Calculated values of band gaps for a set of crystals that contain silicon

We ran WC calculations in Quantum ESPRESSO 7.5 for 11 crystals that contain silicon, and the table shows the resulting band gaps. The geometries going into these calculations come from a prior relaxation with PBE. No calculation was needed for the mean atomic mass, because it is set by the formula of each crystal.

<table>
<tr><th>crystal</th><th>structure</th><th>band gap (eV)</th><th>mean atomic mass (u)</th></tr>
<tr><td>SiO2</td><td>rutile</td><td>4.99</td><td>20</td></tr>
<tr><td>Si3N4</td><td>Fd-3m</td><td>3.21</td><td>20</td></tr>
<tr><td>CaNiSi2O6</td><td>C2/c</td><td>1.29</td><td>25</td></tr>
<tr><td>Si2GeSnO8</td><td>C2</td><td>3.29</td><td>31</td></tr>
<tr><td>Zn2SiGeN4</td><td>P2_1</td><td>2.44</td><td>36</td></tr>
<tr><td>CoNi3Si8</td><td>P4/mmm</td><td>0.00</td><td>38</td></tr>
<tr><td>Ti3NbSi4</td><td>Pm</td><td>0.00</td><td>44</td></tr>
<tr><td>Lu2SiGeO7</td><td>Cm</td><td>4.25</td><td>51</td></tr>
<tr><td>NiPdSi</td><td>half-Heusler</td><td>0.00</td><td>64</td></tr>
<tr><td>TiNiPt2Si4</td><td>Pm</td><td>0.00</td><td>76</td></tr>
<tr><td>RuWSi</td><td>P-62m</td><td>0.00</td><td>104</td></tr>
</table>

Averaged over the 4 crystals that contain oxygen, the band gap is 3.46 eV. For the remaining crystals it is 0.81 eV. The band gap mostly runs against the mean atomic mass: when the mean atomic mass is higher, the band gap is usually smaller. One exception is Lu2SiGeO7. Its mean atomic mass is higher than that of CaNiSi2O6 (51 u against 25 u), yet its band gap is larger (4.25 eV against 1.29 eV).